For 10 crystals that contain iridium, the Grüneisen parameter, heat capacity at 300 K and Young's modulus were calculated with PET-OMAD-S in UPET 0.3.1 and are given in the table. No calculation lies behind the mean atomic mass. The formula fixes it.

\begin{tabular}{lrrrrr}
\hline
crystal & structure & mean atomic mass (u) & Grüneisen parameter at 300 K & isobaric heat capacity at 300 K (J/(K·mol of atoms)) & Young's modulus (GPa) \\
\hline
PdIr & P4/mmm & 149 & 3.070 & 24 & 329.96 \\
Ir3Ru & Cu3Au type & 169 & 2.544 & 24 & 639.25 \\
NiIr3 & P-6m2 & 159 & 2.486 & 24 & 397.55 \\
TiZnIr2 & P4/mmm & 124 & 2.347 & 24 & 193.76 \\
HfIr3 & Cu3Au type & 189 & 2.261 & 24 & 383.52 \\
NbAlIr2 & P4/mmm & 126 & 2.193 & 23 & 301.07 \\
NbIr3 & Cu3Au type & 167 & 2.045 & 24 & 474.33 \\
Y3Ag2Ir & P-3m1 & 112 & 1.770 & 25 & 92.85 \\
ScIr & CsCl type & 119 & 1.770 & 24 & 169.98 \\
NiIr3Si8 & Pm-3m & 72 & 1.679 & 22 & 121.79 \\
\hline
\end{tabular}

The highest Young's modulus in the table belongs to Ir3Ru (639.25 GPa), the lowest to Y3Ag2Ir (92.85 GPa). On the whole, sorting by mean atomic mass also sorts by Young's modulus, with some departures. The tendency fails for HfIr3 and NbIr3. Although HfIr3 has the higher mean atomic mass (189 u against 167 u), its Young's modulus is lower (383.52 GPa against 474.33 GPa).